For 12 crystals of space group Amm2 that contain nitrogen, the table gives the density and mean nearest-neighbour distance as calculated with PET-OMAD-S in UPET. The mean atomic mass is not computed but derived from the chemical formula.

```
crystal,density (g/cm³),mean nearest-neighbour distance (Å),mean atomic mass (u)
Sc3Ta3AlGaN2,8.75,2.283,80.24
In4P3N,5.18,2.361,70.78
TaNb4CN4,9.56,2.213,62.06
AlIn3P3N,4.63,2.272,59.80
WPN3,6.40,1.713,51.37
AlGa2In3N6,7.51,2.106,49.58
Ga4P3N,4.53,2.162,48.23
YSc2In2N5,6.40,2.263,47.85
ZrTi7N4,5.34,2.059,40.19
SnPN3,4.62,1.728,38.34
Al4P3N,2.55,2.143,26.86
Al3B3AsN5,3.14,1.638,21.53
```

The mean nearest-neighbour distance is largest for In4P3N (2.361 Å) and smallest for Al3B3AsN5 (1.638 Å). The crystals with a larger mean nearest-neighbour distance mostly also have a higher mean atomic mass. Against this tendency, Al4P3N has a larger mean nearest-neighbour distance than WPN3 (2.143 Å and 1.713 Å) and still a lower mean atomic mass (26.86 u and 51.37 u). YSc2In2N5 and AlGa2In3N6 also run counter to the trend, with mean nearest-neighbour distance values of 2.263 Å and 2.106 Å but mean atomic mass values of 47.85 u and 49.58 u, respectively, i.e., a larger mean nearest-neighbour distance but a lower mean atomic mass for YSc2In2N5. Sc3Ta3AlGaN2 and YSc2In2N5 have nearly the same mean nearest-neighbour distance (2.283 Å and 2.263 Å) but clearly different values of mean atomic mass (80.24 u and 47.85 u).